### Table of elastic constant C12, Debye temperature and elastic constant C33 for crystals of space group P-62m

Each row is one of 12 crystals of space group P-62m. The columns hold the elastic constant C12, Debye temperature and elastic constant C33. We calculated them in MACE with MACE-MPA-0.

| crystal | C12 (GPa) | elastic Debye temperature (K) | C33 (GPa) |
|---|---|---|---|
| CoMoB | 214.99 | 594.16 | 431.30 |
| TaW2N3 | 375.93 | 509.20 | 813.78 |
| Ni6Si2Ge | 164.71 | 462.06 | 209.40 |
| ScAgSi | 49.69 | 421.51 | 160.02 |
| Ta6As5P | 147.93 | 402.56 | 403.71 |
| Zr3Al3NiCu2 | 75.26 | 398.98 | 173.08 |
| CoMoGe | 170.08 | 385.89 | 282.43 |
| MnPdSi | 88.22 | 381.44 | 142.28 |
| Zr3Al3Cu2Pd | 65.67 | 375.30 | 164.08 |
| LaRhSb | 73.00 | 216.88 | 129.80 |
| LaInPd | 41.81 | 211.15 | 79.96 |
| LaInAu | 38.16 | 192.31 | 92.08 |

The highest Debye temperature belongs to CoMoB (594.16 K). The lowest Debye temperature belongs to LaInAu (192.31 K). Compare the elastic constant C33 with the Debye temperature. On the whole, a higher elastic constant C33 comes with a higher Debye temperature. Compare CoMoGe with ScAgSi. The elastic constant C33 is 282.43 GPa for CoMoGe and 160.02 GPa for ScAgSi. By the tendency, you would expect the opposite of what we find: the Debye temperature of CoMoGe is lower, 385.89 K against 421.51 K. The 3 crystals that contain lanthanum have a mean Debye temperature of 206.78 K. For the others the mean is 436.79 K.